**Calculated maximum shift of a host atom and defect formation energy of hydrogen interstitials in crystals that contain oxygen**

We look at 13 hydrogen interstitials in crystals that contain oxygen. The table gives their maximum shift of a host atom and defect formation energy. The values were calculated in SevenNet with SevenNet-0.

```
crystal,crystal structure,defect,max. shift of a host atom (Å),defect formation energy (eV)
NbO,Pm-3m,"H interstitial, cell of 25 atoms",0.1,0.5
Ba2TiNbO6,P4/mmm,"H interstitial, cell of 31 atoms",0.1,1.0
AlGaO3,R32,"H interstitial, cell of 41 atoms",0.2,1.3
YNbO4,P2/c,"H interstitial, cell of 25 atoms",0.2,1.1
Ti3NbO8,Cmmm,"H interstitial, cell of 25 atoms",0.3,0.4
HfTiPb2O6,I4mm,"H interstitial, cell of 31 atoms",0.3,0.5
HfO2,P4_2/mnm,"H interstitial, cell of 25 atoms",0.3,1.2
Zr2HfTiO8,Cmm2,"H interstitial, cell of 25 atoms",0.3,0.3
Mg2ZnO3,P-3m1,"H interstitial, cell of 49 atoms",0.4,2.7
Hf3TiO8,I-42m,"H interstitial, cell of 25 atoms",0.4,1.4
NaRhO2,R-3m,"H interstitial, cell of 29 atoms",0.4,0.3
Ta2O5,Cmmm,"H interstitial, cell of 29 atoms",0.4,0.1
BaSrNb2O6,P4/mmm,"H interstitial, cell of 31 atoms",0.6,1.0
```

The defect formation energy ranges from 0.1 eV for the H interstitial in Ta2O5 to 2.7 eV for the H interstitial in Mg2ZnO3. Sort the crystals by defect formation energy. The maximum shift of a host atom then rises and falls without a clear trend.

We treat neutral defects only. Atoms are exchanged with the pure elements, and the energies are given on that basis.